Results for crystals of two elements: shear modulus and longitudinal speed of sound

This table holds the shear modulus and longitudinal speed of sound of 14 crystals of two elements. All values were computed in MACE 0.3.16 at the MACE-MPA-0 level.

| crystal | shear modulus (GPa) | longitudinal speed of sound (km/s) |
|---|---|---|
| Mg7Hf (Fm-3m) | 20 | 4.68 |
| Zn3Au (P-6m2) | 22 | 3.23 |
| LaSi6 (P4/nbm) | 26 | 5.78 |
| BaO2 (I4/mmm) | 39 | 5.03 |
| Si5Ge3 (P-43m) | 44 | 6.26 |
| Nb5Mo3 (P4/mmm) | 47 | 5.55 |
| Sc3S2 (R-3m) | 50 | 6.64 |
| V7Co (I4/mmm) | 54 | 6.46 |
| BeNi (CsCl type) | 89 | 6.76 |
| HfO2 (Pca2_1) | 105 | 5.79 |
| Fe3C2 (Pnma) | 105 | 6.14 |
| CoTc3 (Cu3Au type) | 129 | 6.62 |
| Rh2Ru (Immm) | 174 | 6.72 |
| VC (rock salt) | 197 | 10.28 |

The longitudinal speed of sound ranges from 3.23 km/s for Zn3Au up to 10.28 km/s for VC. Crystals with a higher longitudinal speed of sound mostly have a higher shear modulus as well, though not in every case. One case against the tendency: Sc3S2 has a longitudinal speed of sound of 6.64 km/s and HfO2 one of 5.79 km/s, but the shear modulus of Sc3S2 (50 GPa) is lower than that of HfO2 (105 GPa). The same holds for BeNi against CoTc3. With 6.76 km/s, the longitudinal speed of sound of BeNi is higher than that of CoTc3 (6.62 km/s), and still the shear modulus of BeNi, 89 GPa, is lower than that of CoTc3, 129 GPa. Compare BeNi and Rh2Ru. Their longitudinal speeds of sound nearly match (6.76 km/s against 6.72 km/s), while their shear moduli are clearly apart (89 GPa against 174 GPa).